## The Young's modulus and longitudinal speed of sound of crystals that contain thallium

Using UPET 0.3.1 with PET-OMAD-S, the Young's modulus and longitudinal speed of sound were calculated for 14 crystals that contain thallium, and the results are gathered in the table.

| crystal | structure | Young's modulus (GPa) | longitudinal speed of sound (km/s) |
|---|---|---|---|
| SrTl | CsCl type | 29.0 | 2.367 |
| InTlCu2Se4 | I-4 | 51.0 | 3.581 |
| CaTl | CsCl type | 41.0 | 2.771 |
| Sr2Zn4InTl | R-3m | 42.2 | 2.957 |
| InTlSeS | P4/mmm | 41.5 | 3.216 |
| TlBiTeSe | C2/m | 44.5 | 2.672 |
| Ca3TlN | Pm-3m | 75.5 | 4.353 |
| Tl2SnSe3 | P-1 | 14.7 | 1.816 |
| LuTl3 | Cu3Au type | 26.1 | 2.111 |
| Cs2InTlCl6 | P4/mmm | 23.4 | 2.910 |
| LuTlCu2 | Heusler | 82.9 | 3.283 |
| Ca3TlCd2 | P-3m1 | 53.4 | 3.370 |
| Sr2InTlCd4 | R-3m | 25.1 | 2.519 |
| Y3Mg2Tl | P-3m1 | 53.0 | 3.658 |

Broadly, crystals with a higher Young's modulus also tend to have a higher longitudinal speed of sound. SrTl does not fit this tendency: its Young's modulus is higher than that of Cs2InTlCl6 (29.0 GPa against 23.4 GPa), yet its longitudinal speed of sound is lower (2.367 km/s against 2.910 km/s).

A similar case is LuTlCu2 compared with Y3Mg2Tl. Although the Young's modulus of LuTlCu2 is higher (82.9 GPa versus 53.0 GPa), its longitudinal speed of sound is lower, at 3.283 km/s compared with 3.658 km/s. Of all entries, Ca3TlN shows the highest longitudinal speed of sound, 4.353 km/s, and Tl2SnSe3 the lowest, 1.816 km/s. The 3 crystals that contain calcium have a mean longitudinal speed of sound of 3.498 km/s, compared with 2.826 km/s for the rest.